Films with (001) faces: computed minimum direct gap and electron affinity

Below you find the minimum direct gap and electron affinity for 11 films with (001) faces. The numbers are calculated values. We used LDA in VASP. The structures used here come from an earlier relaxation with r2SCAN.

| crystal | crystal structure | film | minimum direct gap (eV) | electron affinity (eV) |
|---|---|---|---|---|
| Y2HfO5(001) | Cmcm | 16.1 Å | 3.267 | 1.6 |
| LiAgCl2(001) | – | 11 Å, Li at the surface | 3.099 | 3.8 |
| ThGeO4(001) | I4_1/a | 11.5 Å | 3.768 | 3.3 |
| Al4GeO8(001) | C2/m | 7.6 Å | 1.886 | 5.0 |
| BaWO4(001) | I4_1/a | 6.3 Å | 4.508 | 2.5 |
| GeO2(001) | P4_12_12 | 9.0 Å | 2.147 | 6.1 |
| RbCl(001) | rock salt | 10.0 Å | 4.544 | 1.7 |
| CsAgCl2(001) | Cmcm | 5.5 Å | 2.703 | 3.0 |
| Ge2SnO6(001) | C2/c | 5.3 Å | 1.339 | 6.1 |
| CsI3(001) | Pnma | 5.0 Å | 2.071 | 4.1 |
| SrS(001) | rock salt | 12.0 Å | 2.331 | 2.4 |

Crystals with a larger minimum direct gap tend to have a smaller electron affinity. Compare ThGeO4(001) with SrS(001). The minimum direct gap is 3.768 eV for ThGeO4(001) and 2.331 eV for SrS(001). By the tendency, you would expect the opposite of what we find: the electron affinity of ThGeO4(001) is larger, 3.3 eV against 2.4 eV. BaWO4(001) and Y2HfO5(001) are another exception. BaWO4(001) has the larger minimum direct gap (4.508 eV against 3.267 eV). Yet its electron affinity is larger: 2.5 eV against 1.6 eV. Among the crystals that contain germanium, 4 in all, the mean minimum direct gap is 2.285 eV. Among the others it is 3.218 eV. RbCl(001) has the largest minimum direct gap in the table, at 4.544 eV. Ge2SnO6(001) has the smallest minimum direct gap, at 1.339 eV.